Shear modulus and minimum direct gap across crystals of space group I4/mmm

For this table we took 9 crystals of space group I4/mmm and ran PBE calculations in the unnamed code to get their shear modulus and minimum direct gap.

```json
[
  {"crystal": "Ti2N2O", "shear modulus (GPa)": 44.4, "minimum direct gap (eV)": 1.03},
  {"crystal": "Y2ScInN4", "shear modulus (GPa)": 110.3, "minimum direct gap (eV)": 0.49},
  {"crystal": "Y2ScAlN4", "shear modulus (GPa)": 126.9, "minimum direct gap (eV)": 0.48},
  {"crystal": "Sc3InN4", "shear modulus (GPa)": 128.9, "minimum direct gap (eV)": 0.73},
  {"crystal": "Sc4InN5", "shear modulus (GPa)": 133.8, "minimum direct gap (eV)": 0.26},
  {"crystal": "Sc3GaN4", "shear modulus (GPa)": 135.1, "minimum direct gap (eV)": 0.59},
  {"crystal": "Sc4GaN5", "shear modulus (GPa)": 142.6, "minimum direct gap (eV)": 0.20},
  {"crystal": "Sc3AlN4", "shear modulus (GPa)": 154.3, "minimum direct gap (eV)": 0.40},
  {"crystal": "Sc3Al2N5", "shear modulus (GPa)": 157.8, "minimum direct gap (eV)": 0.36}
]
```

As a tendency rather than a strict rule, the crystals with the higher shear moduli had the smaller minimum direct gaps. One exception was Sc3InN4 against Y2ScInN4. Sc3InN4 had the higher shear modulus (128.9 GPa against 110.3 GPa), yet its minimum direct gap was larger, 0.73 eV against 0.49 eV. Another case like that was Sc3GaN4 versus Y2ScAlN4. The shear modulus of Sc3GaN4 came out at 135.1 GPa and that of Y2ScAlN4 at 126.9 GPa, so Sc3GaN4 was ahead there, but the minimum direct gap of Sc3GaN4 was larger at 0.59 eV, compared with 0.48 eV for Y2ScAlN4. Going down the group in the series Sc3AlN4 0.40 eV, Sc3GaN4 0.59 eV, Sc3InN4 0.73 eV, the minimum direct gap rose at every step. Ti2N2O stood out with the largest minimum direct gap of the set, 1.03 eV, and Sc4GaN5 with the smallest minimum direct gap, 0.20 eV.